Table of elastic constant C44 and elastic constant C11 for crystals that contain indium

Here we look at 10 crystals that contain indium. Their elastic constant C44 and elastic constant C11 were calculated with PBEsol in VASP and are given in the table. The mean atomic mass simply follows from each formula and does not come from the calculations.

| crystal | C44 (GPa) | mean atomic mass (u) | C11 (GPa) |
|---|---|---|---|
| ZnIn2S4 (I-4) | 27.48 | 60 | 51 |
| InAuTe2 (I-42d) | 22.92 | 142 | 63 |
| InAgSe2 (P-4m2) | 20.48 | 95 | 78 |
| Ga2InSb3 (P3m1) | 22.33 | 103 | 81 |
| InP (zinc blende) | 43.42 | 73 | 95 |
| GaIn5As3P3 (P3m1) | 25.08 | 80 | 104 |
| InAg3 (Cu3Au type) | 45.88 | 110 | 120 |
| AlIn2AsP2 (I-4m2) | 43.43 | 66 | 123 |
| InW3 (Fm-3m) | 138.50 | 167 | 256 |
| Ga3In2N5 (R3m) | 59.27 | 51 | 275 |

Ga3In2N5 has the highest elastic constant C11 here, 275 GPa, while ZnIn2S4 has the lowest elastic constant C11, 51 GPa. As a rule of thumb for this table, the elastic constant C11 is higher in crystals whose elastic constant C44 is higher. The tendency does not hold everywhere. Compare ZnIn2S4 and Ga2InSb3: the elastic constant C44 is 27.48 GPa for ZnIn2S4 and 22.33 GPa for Ga2InSb3, while the elastic constant C11 is 51 GPa for ZnIn2S4 and 81 GPa for Ga2InSb3, so the elastic constant C11 of ZnIn2S4 is lower.